# Results for crystals of space group P-6m2 that contain oxygen: minimum optical phonon frequency, elastic constant C12, effective hole mass and lattice parameter a

This table holds calculated minimum optical phonon frequency, elastic constant C12, effective hole mass and lattice parameter a for 8 crystals of space group P-6m2 that contain oxygen. The calculations used PBE and were run in VASP 6.6.1.

```
crystal    min. optical phonon at Γ (cm⁻¹)  C12 (GPa)  hole mass (mₑ)  a (Å)
AlGaIn2O6                               85     136.79             1.9  3.329
ScAlBi2O6                               44     125.55             1.5  3.612
Lu2GaInO6                              −56     124.82             1.2  3.551
MgZnO2                                 193     122.98             1.0  3.511
GaInBi2O6                               44     110.88             1.4  3.716
CaZnO2                                −142     100.87             1.2  3.799
Ca3ZnO4                                102      88.76             2.1  3.939
Y2Te2O                                  29      50.56             0.6  4.005
```

Of the crystals in the table, AlGaIn2O6 has the highest elastic constant C12, at 136.79 GPa, and Y2Te2O has the lowest elastic constant C12, at 50.56 GPa. Where the elastic constant C12 is higher, the lattice parameter a is mostly smaller. An exception to this is ScAlBi2O6. Its elastic constant C12 (125.55 GPa) is higher than that of MgZnO2 (122.98 GPa), yet its lattice parameter a (3.612 Å) is larger than the 3.511 Å of MgZnO2. For the crystals that contain indium, 3 in all, the mean elastic constant C12 comes to 124.16 GPa, against 97.74 GPa for the remaining ones.

Where the table shows a negative frequency, I read it as an imaginary one. It tells me that the structure, as built, is not stable. Not all of these crystals are known to be makeable, and some exist only on paper. Calculations like these do not settle that.